# Computed distance to the site's neighbours and change in volume per atom of point defects in crystals that contain silicon

For this part of the report, 9 point defects in crystals that contain silicon were calculated with PBE in CP2K, and their distance to the site's neighbours and change in volume per atom are given in the table.

| crystal | crystal structure | defect | mean distance to neighbours (Å) | change in volume (%) |
|---|---|---|---|---|
| Si3Ge4Sn | Amm2 | Sb-doped, cell of 32 atoms | 2.6930 | 2.37 |
| Si8Ge7C | Amm2 | 7.14% Sb | 2.5788 | 1.43 |
| TiSiGe | P2 | 8.33% Sc | 2.9396 | 1.20 |
| Si2Ge3Pb | Cm | 25% Al | 2.5075 | 1.06 |
| SiSn | P3m1 | 8.33% Al | 2.6678 | 0.79 |
| SiGe2 | P3m1 | 8.33% Ga | 2.4662 | 0.47 |
| Si13Ge3 | Cm | 3.85% P | 2.3689 | −0.71 |
| SiGe3 | P-4m2 | B-doped, cell of 32 atoms | 2.1604 | −2.67 |
| SiGe6Sn5 | P31m | C-doped, cell of 36 atoms | 2.2677 | −3.27 |

I found that a larger change in volume per atom usually went together with a larger distance to the site's neighbours. This did not hold for Sb-doped Si3Ge4Sn and TiSiGe with 8.33% Sc. The change in volume per atom of Sb-doped Si3Ge4Sn was larger, 2.37 % against 1.20 %, yet its distance to the site's neighbours was smaller, 2.6930 Å against 2.9396 Å. The largest distance to the site's neighbours in the table was found for TiSiGe with 8.33% Sc, at 2.9396 Å, while the smallest distance to the site's neighbours was that of B-doped SiGe3, at 2.1604 Å.